Below you find the maximum shift of a host atom, defect formation energy and density of states near the Fermi level of 8 point defects in crystals that contain aluminium. None of these values were measured. They were calculated with r2SCAN in the unnamed plane-wave code.

```json
[
  {"crystal": "Al2RuB6", "crystal structure": "R-3m", "defect": "B-on-Al antisite, cell of 36 atoms", "max. shift of a host atom (Å)": 0.58, "defect formation energy (eV)": 0.218, "DOS within 0.4 eV of the Fermi level (states/eV per atom)": 0.20},
  {"crystal": "ZrAl2Ga", "crystal structure": "I4/mmm", "defect": "Al-on-Zr antisite, cell of 36 atoms", "max. shift of a host atom (Å)": 0.03, "defect formation energy (eV)": 3.147, "DOS within 0.4 eV of the Fermi level (states/eV per atom)": 0.30},
  {"crystal": "Al2NiRu", "crystal structure": "P4/mmm", "defect": "Al-on-Ru antisite, cell of 32 atoms", "max. shift of a host atom (Å)": 0.11, "defect formation energy (eV)": 1.434, "DOS within 0.4 eV of the Fermi level (states/eV per atom)": 0.33},
  {"crystal": "AlNi", "crystal structure": "R-3m", "defect": "Ni-on-Al antisite, +1.6% biaxial strain in the (0001) plane, cell of 32 atoms", "max. shift of a host atom (Å)": 0.10, "defect formation energy (eV)": 1.526, "DOS within 0.4 eV of the Fermi level (states/eV per atom)": 0.52},
  {"crystal": "AlW2N", "crystal structure": "P6_3/mmc", "defect": "W-on-Al antisite, cell of 32 atoms", "max. shift of a host atom (Å)": 0.06, "defect formation energy (eV)": 1.421, "DOS within 0.4 eV of the Fermi level (states/eV per atom)": 0.55},
  {"crystal": "Sc3AlCu2", "crystal structure": "P4/mmm", "defect": "Al-on-Sc antisite (8-fold site), cell of 24 atoms", "max. shift of a host atom (Å)": 0.11, "defect formation energy (eV)": 0.157, "DOS within 0.4 eV of the Fermi level (states/eV per atom)": 0.62},
  {"crystal": "TiAlNi2", "crystal structure": "Heusler", "defect": "Ni vacancy, cell of 31 atoms", "max. shift of a host atom (Å)": 0.08, "defect formation energy (eV)": 1.298, "DOS within 0.4 eV of the Fermi level (states/eV per atom)": 0.75},
  {"crystal": "Nb6AlGa", "crystal structure": "Pm-3", "defect": "Al-on-Nb antisite, cell of 32 atoms", "max. shift of a host atom (Å)": 0.12, "defect formation energy (eV)": -0.555, "DOS within 0.4 eV of the Fermi level (states/eV per atom)": 0.97}
]
```

The defect formation energy and the maximum shift of a host atom tend to move in opposite directions. Where the defect formation energy is higher, the maximum shift of a host atom is usually smaller. A few crystals may not follow this. The trend has exceptions, and the Al-on-Ru antisite in Al2NiRu and the Ni vacancy in TiAlNi2 are one example. The Al-on-Ru antisite in Al2NiRu has a higher defect formation energy than the Ni vacancy in TiAlNi2 (1.434 eV versus 1.298 eV). Still, the maximum shift of a host atom of the Al-on-Ru antisite in Al2NiRu is larger (0.11 Å versus 0.08 Å). Let us start with the maximum shift of a host atom. The B-on-Al antisite in Al2RuB6 has the largest maximum shift of a host atom in the table, at 0.58 Å. The Al-on-Zr antisite in ZrAl2Ga has the smallest, at 0.03 Å.

All defects here are neutral. Their energies assume that atoms are exchanged with the pure elements.